Computed maximum gap near the Fermi level and maximum atomic spin moment in point defects in crystals that contain lithium

Here I collect 13 point defects in crystals that contain lithium together with their maximum gap near the Fermi level and maximum atomic spin moment. All values come from my own HSE06@PBE calculations in GPAW. These values rest on structures that had already been relaxed, using r2SCAN rather than the present method.

| crystal | crystal structure | defect | max. gap near the Fermi level (eV) | max. spin moment of an atom (μB) |
|---|---|---|---|---|
| Li3ClO | Pm-3m | Cl vacancy, cell of 39 atoms | 3.20 | 0.01 |
| LiBr | rock salt | Br vacancy, cell of 53 atoms | 3.76 | 0.01 |
| LiBO2 | P2_1/c | Cl-doped, cell of 32 atoms | 3.21 | 0.11 |
| LiGaS2 | Pna2_1 | Li-on-S antisite (site 1 of 2), cell of 32 atoms | 1.60 | 0.15 |
| Li2S | antifluorite | Cd-doped, cell of 48 atoms | 3.26 | 0.16 |
| Li2GeO3 | Cmc2_1 | Al-doped, cell of 36 atoms | 3.99 | 0.24 |
| LiGaO2 | R-3m | N-doped, cell of 28 atoms | 2.80 | 0.25 |
| LiTaO3 | R3c | 8.33% N | 1.97 | 0.27 |
| LiNbO3 | R3c | N-doped, cell of 40 atoms | 2.00 | 0.27 |
| LiAsO3 | R-3 | N-doped, cell of 40 atoms | 3.23 | 0.30 |
| LiF | rock salt | F interstitial, cell of 33 atoms | 7.37 | 0.35 |
| Li2ZrTeO6 | R3 | Te vacancy, cell of 39 atoms | 1.64 | 0.49 |
| KLiTa2O6 | R3 | Ta vacancy (site 1 of 2), cell of 29 atoms | 2.37 | 0.67 |

The Cl vacancy in Li3ClO and N-doped LiAsO3 have nearly the same maximum gap near the Fermi level (3.20 eV and 3.23 eV), but their maximum atomic spin moment differs clearly: 0.01 μB against 0.30 μB. A plot of maximum atomic spin moment against maximum gap near the Fermi level for these crystals would show no clear trend.